Table of volume per atom, density, density of states near the Fermi level and formation energy for crystals of two elements

This table covers 10 crystals of two elements. Listed are volume per atom, density, density of states near the Fermi level and formation energy, calculated at the PBE level with VASP.

| crystal | structure | volume per atom (Å³) | density (g/cm³) | DOS within 0.2 eV of the Fermi level (states/eV per atom) | formation energy (eV/atom) |
|---|---|---|---|---|---|
| Co2Cu | P4/mmm | 13.7 | 7.3 | 1.46 | 0.764 |
| AgAs3 | Cu3Au type | 19.5 | 7.1 | 0.63 | 0.438 |
| PtRh | R-3m | 14.8 | 16.7 | 1.78 | 0.003 |
| Ir3Ru7 | P3m1 | 14.0 | 15.3 | 0.85 | -0.029 |
| TiCu | Pmma | 14.4 | 6.4 | 1.11 | -0.066 |
| WB2 | P6/mmm | 8.9 | 12.8 | 0.47 | -0.075 |
| FePt3 | C2/m | 14.9 | 17.8 | 1.09 | -0.138 |
| Ga3Ni5 | Cmmm | 12.0 | 8.7 | 0.50 | -0.374 |
| InS | rock salt | 23.0 | 5.3 | 0.51 | -0.396 |
| Zr2Au | I4/mmm | 21.3 | 9.9 | 0.53 | -0.434 |

No clear link between volume per atom and density appears in these data. Density equals mean atomic mass over volume per atom. For mass in u and volume in Å³, the factor 1.6605 converts the ratio to g/cm³. Of all entries, FePt3 shows the highest density and InS the lowest: 17.8 g/cm³ against 5.3 g/cm³.